Listed below are 15 crystals of space group I4/mmm that contain oxygen together with their elastic constant C44 and bulk modulus. All values were calculated with PBE using the unnamed code.

| crystal | C44 (GPa) | bulk modulus (GPa) |
|---|---|---|
| Zr3NbO8 | 62.96 | 241.67 |
| TaNbAl2Pb4O12 | 103.73 | 171.81 |
| Sr4TaNbAl2O12 | 107.39 | 165.03 |
| Ba4TaNbAl2O12 | 116.77 | 153.78 |
| Sr4Hf3O10 | 68.16 | 139.54 |
| Ba3Zr2O7 | 53.17 | 119.22 |
| Ba3V2O7 | 51.25 | 111.40 |
| Ba3Sn2O7 | 53.71 | 108.54 |
| VO2 | 15.49 | 79.78 |
| Bi2SeO2 | 7.85 | 76.69 |
| LiAuO | 16.96 | 67.92 |
| BaO2 | 28.60 | 67.45 |
| LiAgO | 15.75 | 64.29 |
| K2NiO2 | 11.60 | 27.63 |
| Rb2NiO2 | 8.94 | 23.85 |

- A tendency can be seen for the bulk modulus to be higher in crystals whose elastic constant C44 is higher.
- This does not hold for every pair. Ba4TaNbAl2O12 has a higher elastic constant C44 than Zr3NbO8 (116.77 GPa against 62.96 GPa), but a lower bulk modulus (153.78 GPa against 241.67 GPa).
- For BaO2 and VO2, too, the tendency does not hold. The elastic constant C44 of BaO2 is higher (28.60 GPa against 15.49 GPa), but a bulk modulus of 67.45 GPa is calculated for BaO2, which is lower than the 79.78 GPa obtained for VO2.
- For Ba4TaNbAl2O12, an elastic constant C44 of 116.77 GPa is calculated, which is the highest in the table. The lowest elastic constant C44 is that of Bi2SeO2, 7.85 GPa.
- The 3 crystals that contain aluminium have a mean elastic constant C44 of 109.30 GPa, the others one of 32.87 GPa.